## Calculated effective electron mass, density, band gap and volume per atom of crystals that contain aluminium

CP2K 2026.2 calculations at the LDA level gave the effective electron mass, density, band gap and volume per atom of 7 crystals that contain aluminium shown in the table.

\begin{tabular}{lrrrr}
\hline
crystal & electron mass (mₑ) & density (g/cm³) & band gap (eV) & volume per atom (Å³) \\
\hline
Al2GaN3 (Immm) & 0.4 & 5.41 & 2.54 & 8.5 \\
MgAl2Se2S2 (R-3m) & 0.2 & 3.26 & 2.13 & 21.8 \\
Sc2AlGaS6 (R3) & 1.0 & 3.37 & 1.36 & 18.7 \\
ScAlIn2N4 (Pm) & 0.2 & 5.50 & 1.31 & 13.5 \\
Al2NCl (Pmn2\_1) & 0.3 & 2.66 & 0.82 & 16.1 \\
Sc3AlGa4As8 (Pm) & 0.1 & 4.47 & 0.78 & 24.2 \\
Al3GaSb2As2 (Cmm2) & 0.1 & 4.49 & 0.44 & 25.2 \\
\hline
\end{tabular}

The band gap and the effective electron mass tend to increase together: crystals with a larger band gap mostly have a larger effective electron mass. One exception is MgAl2Se2S2. Its band gap is larger than that of Al2NCl (2.13 eV against 0.82 eV), but its effective electron mass, 0.2 mₑ, is smaller than that of Al2NCl, 0.3 mₑ.

It is known that LDA usually gives band gaps below the measured ones. Volumes calculated with LDA are usually slightly smaller than measured ones, which makes the densities slightly too high.